**Volume per atom and density across crystals that contain arsenic**

The table below collects the volume per atom and density for 17 crystals that contain arsenic, computed with PBE+D3(BJ) in GPAW. The mean atomic mass column isn't a calculated result, since it simply follows from the formula.

\begin{tabular}{lrrrr}
\hline
crystal & structure & volume per atom (Å³) & density (g/cm³) & mean atomic mass (u) \\
\hline
TaPtAs2Br2 & Pm & 22.3 & 8.5 & 114 \\
WMoAs2I2 & Pm & 22.4 & 8.4 & 114 \\
Bi4AsTe4Cl & C2/m & 31.3 & 7.7 & 146 \\
TaMoAs2Cl2 & Cm & 18.5 & 7.4 & 83 \\
NbAsI & P3m1 & 23.0 & 7.1 & 98 \\
InAs & P4/nmm & 23.2 & 6.8 & 95 \\
BaAgAs & P6\_3/mmc & 27.2 & 6.5 & 107 \\
GaInBiAs & Pmm2 & 30.1 & 6.5 & 117 \\
In3SbAs2 & I-4m2 & 30.4 & 5.6 & 103 \\
In3SbAs2 & P3m1 & 30.4 & 5.6 & 103 \\
CdSnAs2 & R3m & 28.3 & 5.6 & 95 \\
GaInAs2 & R3m & 25.8 & 5.4 & 84 \\
Ga3InAs2P2 & Cm & 23.0 & 4.8 & 67 \\
AsP & R3m & 18.3 & 4.8 & 53 \\
AlB5As6 & P-62m & 18.5 & 4.0 & 44 \\
MgCdAsCl & P3m1 & 27.7 & 3.7 & 62 \\
As2S3 & P-1 & 23.5 & 3.5 & 49 \\
\hline
\end{tabular}

Of all the crystals here, TaPtAs2Br2 gives the highest density, 8.5 g/cm³, and As2S3 the lowest density, 3.5 g/cm³. Broadly, crystals with a higher mean atomic mass also have a higher density, though not every pair follows this. Take In3SbAs2 (I-4m2) and TaMoAs2Cl2, though. The mean atomic mass of In3SbAs2 (I-4m2) is higher, 103 u to 83 u, but its density, at 5.6 g/cm³, is lower than the 7.4 g/cm³ of TaMoAs2Cl2. The heavier atoms of In3SbAs2 (I-4m2) would push its density up, but they take up more room, 30.4 Å³ per atom against 18.5 Å³ for TaMoAs2Cl2. Density is mean atomic mass over volume per atom, so In3SbAs2 (I-4m2) ends up less dense. Look also at In3SbAs2 (P3m1) and InAs. With 103 u against 95 u, In3SbAs2 (P3m1) has the higher mean atomic mass, but its density of 5.6 g/cm³ is lower than the 6.8 g/cm³ of InAs, so this pair breaks the tendency as well. Even with heavier atoms, In3SbAs2 (P3m1) comes out less dense than InAs. Its atoms take up more room (30.4 Å³ against 23.2 Å³), and with density being mean atomic mass over volume per atom, that is what does it.